Densities in crystals of space group P-3m1 that contain carbon

For 8 crystals of space group P-3m1 that contain carbon, the table gives the densities as calculated with MACE-MPA-0 in MACE. Unlike the other columns, the mean atomic mass is not a calculated result but follows from the formula.

| crystal | density (g/cm³) | mean atomic mass (u) |
|---|---|---|
| HfVAlC | 7.8 | 67.11 |
| HfTa2C3 | 13.8 | 96.07 |
| ZrTa2C3 | 11.6 | 81.53 |
| TiTa2C3 | 11.4 | 74.30 |
| Zr2TiC3 | 6.0 | 44.39 |
| Ti2CN | 5.1 | 30.44 |
| Hf2TaC3 | 13.2 | 95.66 |
| Ti3CN2 | 5.2 | 30.60 |

The density is highest for HfTa2C3 and lowest for Ti2CN: 13.8 g/cm³ against 5.1 g/cm³. Ordering by density and ordering by mean atomic mass give the same sequence, without exception. On average, the density is 12.5 g/cm³ for the 4 crystals that contain tantalum and 6.0 g/cm³ for the others.